The table below lists surface energy, net spin moment per atom and density of states near the Fermi level for 10 films with (111) faces. All values were calculated at the PBE level with FLEUR MaX-R8.1.

| crystal | crystal structure | film | surface energy (J/m²) | net moment per atom (μB) | DOS within 0.2 eV of the Fermi level (states/eV per atom) |
|---|---|---|---|---|---|
| InNi3(111) | Cu3Au type | 8.6 Å | 1.26 | 0.2 | 1.11 |
| Ni3Pd(111) | Cu3Au type | 8.4 Å | 1.69 | 0.6 | 1.79 |
| Ni(111) | fcc | 10.2 Å | 1.94 | 0.7 | 1.78 |
| FePd3(111) | Cu3Au type | 4.5 Å | 1.41 | 1.1 | 1.03 |
| FeNi3(111) | Cu3Au type | 4.1 Å | 2.01 | 1.2 | 1.19 |
| Co3Ag(111) | Cu3Au type | 8.5 Å | 1.36 | 1.3 | 0.98 |
| MnNi3(111) | Cu3Au type | 4.1 Å | 1.99 | 1.4 | 1.12 |
| Co(111) | Fd-3m | 13.2 Å | 2.41 | 1.7 | 1.16 |
| GaFe3(111) | Cu3Au type | 4.2 Å | 1.83 | 1.9 | 1.16 |
| Fe(111) | bcc | 6.6 Å | 2.76 | 2.6 | 1.14 |

At the upper end of the net spin moment per atom range is Fe(111) with 2.6 μB. At the lower end is InNi3(111) with 0.2 μB. The net spin moment per atom and the surface energy broadly rise together: a larger net spin moment per atom usually comes with a higher surface energy. Co3Ag(111) and Ni(111) do not follow this tendency. Co3Ag(111) has the larger net spin moment per atom (1.3 μB against 0.7 μB), but its surface energy (1.36 J/m²) is lower than that of Ni(111) (1.94 J/m²). Splitting the table by whether the crystals contain nickel gives mean net spin moments per atom of 0.8 μB for those 5 crystals and 1.7 μB for the others.